# Crystals of two elements: calculated Fermi velocity and density of states near the Fermi level

The table below gives the Fermi velocity and density of states near the Fermi level for 13 crystals of two elements. All values were obtained from PW91 calculations carried out in FLEUR. Prior to these calculations, the crystal structures were relaxed with LDA.

```
crystal,mean Fermi velocity (×10⁵ m/s),DOS within 0.2 eV of the Fermi level (states/eV per atom)
VO2 (fluorite),1.5,0.621
NiPt2 (fluorite),2.3,1.405
Co2W (CdI2 type),2.5,1.276
Hf2Ni (antifluorite),2.9,1.473
Ti2Ag (I4/mmm),3.3,0.730
CoRh (R-3m),3.7,1.509
Ag2O (CdI2 type),4.0,0.610
AuPt (CsCl type),5.0,0.687
MnGa (P4/mmm),5.2,0.451
FePt (P4/mmm),5.3,0.613
Al3Co (Cu3Au type),5.6,0.356
Ag2Cl (CdI2 type),9.2,0.160
AuSn (NiAs type),11.4,0.315
```

In general, the density of states near the Fermi level decreases as the Fermi velocity increases, so that a higher Fermi velocity mostly goes with a lower density of states near the Fermi level. For CoRh and VO2 the trend is reversed: CoRh has the higher Fermi velocity of the two (3.7 ×10⁵ m/s against 1.5 ×10⁵ m/s), while its density of states near the Fermi level is higher (1.509 states/eV per atom against 0.621 states/eV per atom). Values of the Fermi velocity span the interval between 1.5 ×10⁵ m/s, found for VO2, and 11.4 ×10⁵ m/s, found for AuSn.